So far I have finished 13 films with (001) faces that contain iron. The table shows their mean nearest-neighbour distance and maximum atomic spin moment, all calculated with PBE in GPAW.

```json
[
  {"crystal": "Ti2Fe(001)", "crystal structure": "–", "film": "12 Å, Fe at the surface", "mean nearest-neighbour distance (Å)": 2.6546, "max. spin moment of an atom (μB)": 2.4},
  {"crystal": "FeRh2(001)", "crystal structure": "–", "film": "12 Å, Fe at the surface", "mean nearest-neighbour distance (Å)": 2.6322, "max. spin moment of an atom (μB)": 2.9},
  {"crystal": "Fe2Ni(001)", "crystal structure": "I4/mmm", "film": "5.5 Å", "mean nearest-neighbour distance (Å)": 2.4974, "max. spin moment of an atom (μB)": 2.8},
  {"crystal": "Fe5Ru2(001)", "crystal structure": "–", "film": "10 Å, Ru at the surface", "mean nearest-neighbour distance (Å)": 2.4749, "max. spin moment of an atom (μB)": 2.5},
  {"crystal": "Fe2NiRu2(001)", "crystal structure": "–", "film": "7 Å, Ru at the surface", "mean nearest-neighbour distance (Å)": 2.4675, "max. spin moment of an atom (μB)": 2.4},
  {"crystal": "FeMo2As3(001)", "crystal structure": "–", "film": "10 Å, Fe at the surface", "mean nearest-neighbour distance (Å)": 2.4525, "max. spin moment of an atom (μB)": 2.2},
  {"crystal": "Fe4Ni(001)", "crystal structure": "–", "film": "7 Å, Fe at the surface", "mean nearest-neighbour distance (Å)": 2.4513, "max. spin moment of an atom (μB)": 2.9},
  {"crystal": "Fe3Co2(001)", "crystal structure": "–", "film": "7 Å, Co at the surface", "mean nearest-neighbour distance (Å)": 2.4173, "max. spin moment of an atom (μB)": 2.6},
  {"crystal": "FeGe(001)", "crystal structure": "P2_13", "film": "4.7 Å", "mean nearest-neighbour distance (Å)": 2.3771, "max. spin moment of an atom (μB)": 2.2},
  {"crystal": "Fe(001)", "crystal structure": "Fd-3m", "film": "6.1 Å", "mean nearest-neighbour distance (Å)": 2.3733, "max. spin moment of an atom (μB)": 2.9},
  {"crystal": "Fe2SiGe(001)", "crystal structure": "P2_1", "film": "4.6 Å", "mean nearest-neighbour distance (Å)": 2.3464, "max. spin moment of an atom (μB)": 2.0},
  {"crystal": "Sr2FeO4(001)", "crystal structure": "–", "film": "12 Å, Sr at the surface", "mean nearest-neighbour distance (Å)": 2.1088, "max. spin moment of an atom (μB)": 2.8},
  {"crystal": "SrCdFeO4(001)", "crystal structure": "–", "film": "12 Å, Cd at the surface", "mean nearest-neighbour distance (Å)": 2.0787, "max. spin moment of an atom (μB)": 2.7}
]
```

Of the crystals in the table, Ti2Fe(001) has the largest mean nearest-neighbour distance (2.6546 Å) and SrCdFeO4(001) the smallest mean nearest-neighbour distance (2.0787 Å). I looked for a trend between mean nearest-neighbour distance and maximum atomic spin moment but found none that is clear in these data. Although FeGe(001) (2.3771 Å) and Fe(001) (2.3733 Å) are nearly equal in mean nearest-neighbour distance, they differ clearly in maximum atomic spin moment, with 2.2 μB and 2.9 μB respectively.